GPAW was used with revPBE to calculate the minimum direct gaps of 11 crystals that contain lutetium. The table gives the results. The crystal structures were relaxed beforehand with PBE. Unlike the other columns, the mean atomic mass is fixed by the formula. It was not calculated.

\begin{tabular}{lrrr}
\hline
crystal & structure & minimum direct gap (eV) & mean atomic mass (u) \\
\hline
Lu2Si2O7 & C2/m & 4.97 & 47.1 \\
LuNbO4 & P2\_1 & 2.98 & 55.3 \\
LaLuTa2S8 & Cm & 0.77 & 77.7 \\
LaLuAl2O6 & P-3m1 & 3.73 & 46.4 \\
LaLuAl2O6 & I-42m & 3.93 & 46.4 \\
LuYAl2O6 & I-42m & 3.91 & 41.4 \\
LuAlN2 & I4\_1/amd & 1.14 & 57.5 \\
LaLu2ScO6 & P3m1 & 3.76 & 63.0 \\
Lu2Se2S & P-6m2 & 1.84 & 108.0 \\
Lu2O3 & P-3m1 & 3.96 & 79.6 \\
LaLuO3 & P3m1 & 4.42 & 72.4 \\
\hline
\end{tabular}

The minimum direct gap is largest for Lu2Si2O7 and smallest for LaLuTa2S8. The values are 4.97 eV and 0.77 eV. The mean atomic mass and the minimum direct gap are not clearly related here.